Calculated formation energy and volume per atom for crystals that contain sulfur

This table collects 10 crystals that contain sulfur. Their formation energy and volume per atom were calculated with MACE at the MACE-MPA-0 level. Keep in mind that the mean atomic mass comes from the chemical formula, not from the calculations.

```
crystal         structure  formation energy (eV/atom)  mean atomic mass (u)  volume per atom (Å³)
Li2SO4             P2_1/c                      -2.067                    16                 12.44
Zn2CdTe2S              Cm                      -0.544                    88                 28.28
Y2CdS4             spinel                      -1.683                    60                 26.00
ZnCdSeS        I2_12_12_1                      -0.688                    72                 24.86
Sn4Pb6Te6Se3S          C2                      -0.417                   138                 32.13
NbFeS4               Cmmm                      -0.544                    46                 17.73
Mn5CdS6              C2/m                      -0.497                    48                 18.15
Al2S3                R-3c                      -1.006                    30                 17.57
Hg2Pb3S5             C2/m                      -0.298                   118                 25.26
LiTa2AgS6            Cmmm                      -0.625                    67                 20.70
```

As a rule of thumb for this set, the larger the volume per atom, the higher the mean atomic mass, with some exceptions. One exception is Y2CdS4. Its volume per atom is larger than that of ZnCdSeS (26.00 Å³ against 24.86 Å³), yet its mean atomic mass is lower (60 u against 72 u). If you sort by volume per atom, Sn4Pb6Te6Se3S comes out on top with 32.13 Å³, while Li2SO4 sits at the bottom with 12.44 Å³.